This memo covers 11 crystals that contain nickel. Their density and mean nearest-neighbour distance come from SevenNet-l3i5 calculations run in SevenNet and are given in the table that follows.

| crystal | density (g/cm³) | mean nearest-neighbour distance (Å) |
|---|---|---|
| ZrNi4Pd (F-43m) | 9.16 | 2.5295 |
| MnCoNi6 (R-3m) | 8.81 | 2.4005 |
| Mn2Ni3Pd3N2 (P4mm) | 8.40 | 2.1020 |
| Ni6Ge2P (P-62m) | 8.30 | 2.3032 |
| Fe3NiN (Pm-3m) | 7.43 | 2.0430 |
| Ni3Se4 (C2/m) | 6.96 | 2.4245 |
| Zr6Ga2Ni (P-62m) | 6.82 | 2.7930 |
| ScNi2 (cubic Laves) | 6.57 | 2.5792 |
| MgNi3B (Pm-3m) | 6.13 | 2.0863 |
| CoNi2Si6 (P-3m1) | 4.85 | 2.3100 |
| NaNiO2 (R-3m) | 4.58 | 2.1060 |

In this table, density and mean nearest-neighbour distance show no clear relation to each other. The mean nearest-neighbour distance spans a range from 2.0430 Å for Fe3NiN up to 2.7930 Å for Zr6Ga2Ni.